# Formation energy, density of states near the Fermi level and mean nearest-neighbour distance calculated for crystals of three elements

We calculated the formation energy, density of states near the Fermi level and mean nearest-neighbour distance of 8 crystals of three elements with r2SCAN, using VASP, and collect the results in the table below.

```
crystal            formation energy (eV/atom)  DOS within 0.2 eV of the Fermi level (states/eV per atom)  mean nearest-neighbour distance (Å)
W2SiGe (Pmmm)                           0.431                                                      0.628                                 2.57
CoAu2Sn (Heusler)                       0.214                                                      0.501                                 2.84
Ti2SiC (Pmmn)                          -0.648                                                      0.348                                 2.19
Si3Sn4C (P3m1)                          0.652                                                      0.268                                 2.43
BaIr2B2 (I4/mmm)                       -0.605                                                      0.233                                 2.39
MgAlAg2 (Heusler)                      -0.166                                                      0.194                                 2.79
Al4AsN3 (Cm)                           -1.022                                                      0.026                                 1.97
ScTaN2 (P6_3/mmc)                      -1.885                                                      0.016                                 2.21
```

The density of states near the Fermi level and the formation energy are positively correlated: where the density of states near the Fermi level is higher, the formation energy is usually higher too. This trend is not without exceptions. CoAu2Sn has a higher density of states near the Fermi level than Si3Sn4C (0.501 states/eV per atom against 0.268 states/eV per atom), yet its formation energy is lower (0.214 eV/atom against 0.652 eV/atom).